Crystals of three elements: calculated mean nearest-neighbour distance, density and maximum zone-centre phonon frequency without LO shift

The following table gives calculated values for the mean nearest-neighbour distance, density and maximum zone-centre phonon frequency without LO shift of 13 crystals of three elements. The calculations were carried out in MACE 0.3.16 with MACE-MPA-0.

| crystal | mean nearest-neighbour distance (Å) | density (g/cm³) | max. phonon at Γ, no LO shift (cm⁻¹) |
|---|---|---|---|
| YAuO2 (R-3m) | 2.1039 | 7.7 | 619.5 |
| Zn3GeO4 (P4/mmm) | 2.1298 | 6.2 | 451.5 |
| LaB3O6 (C2) | 1.4808 | 3.6 | 1379.8 |
| Al5GaN6 (P31m) | 1.9084 | 3.7 | 716.9 |
| Ti3Al4W9 (C2) | 2.5613 | 12.7 | 321.8 |
| Ba3SbN (Pm-3m) | 2.9971 | 5.4 | 82.5 |
| LiInS2 (Pna2_1) | 2.4733 | 3.3 | 371.2 |
| CoNiB2 (P2_1/m) | 1.9548 | 7.3 | 691.7 |
| Hf3Sn3N8 (R-3m) | 2.1360 | 8.8 | 672.8 |
| CaPbP (P-6m2) | 3.0118 | 5.7 | 154.9 |
| AlNO4 (P2_1) | 1.4362 | 2.5 | 989.5 |
| Al2Co3Ag3 (Fmmm) | 2.6956 | 8.1 | 295.4 |
| Cr3WO8 (Pm) | 1.9328 | 5.6 | 675.9 |

In most cases, a crystal whose maximum zone-centre phonon frequency without LO shift is higher has a mean nearest-neighbour distance that is smaller. Not every crystal fits this picture. For LaB3O6 the maximum zone-centre phonon frequency without LO shift is 1379.8 cm⁻¹, which is higher than the 989.5 cm⁻¹ of AlNO4, but for AlNO4 the mean nearest-neighbour distance is 1.4362 Å, and that of LaB3O6, 1.4808 Å, is larger. Among these crystals, the maximum zone-centre phonon frequency without LO shift is highest for LaB3O6 and lowest for Ba3SbN, with values of 1379.8 cm⁻¹ and 82.5 cm⁻¹ respectively. Of the crystals in the table, 5 contain oxygen. Their mean maximum zone-centre phonon frequency without LO shift is 823.2 cm⁻¹, whereas the remaining crystals have a mean of 413.4 cm⁻¹.